# Table of effective electron mass and band gap: sheets that contain selenium

Below are calculated values of the effective electron mass and band gap for 6 sheets that contain selenium. The method throughout was PBEsol, run in GPAW. The geometries used here come from an earlier relaxation with r2SCAN+D3(BJ).

```
crystal        form  electron mass (mₑ)  band gap (eV)
BiSbTeSe2  2 layers                0.10          0.631
Hf3SeS5    3 layers                0.43          0.976
GaInTeSe   2 layers                0.13          1.007
MoSe2      3 layers                0.63          1.029
Mo4Se7S    2 layers                0.56          1.075
MoTeSe     2 layers                0.60          1.110
```

The largest band gap in the table belongs to MoTeSe (1.110 eV), and the smallest to BiSbTeSe2 (0.631 eV). Band gap and effective electron mass broadly go together here: a larger band gap usually comes with a larger effective electron mass.

It does not hold for GaInTeSe against Hf3SeS5: band gap 1.007 eV against 0.976 eV, but effective electron mass 0.13 mₑ against 0.43 mₑ, so the effective electron mass of GaInTeSe is smaller. Of the crystals listed, 3 contain molybdenum. Their mean band gap is 1.071 eV, whilst the others come to 0.871 eV.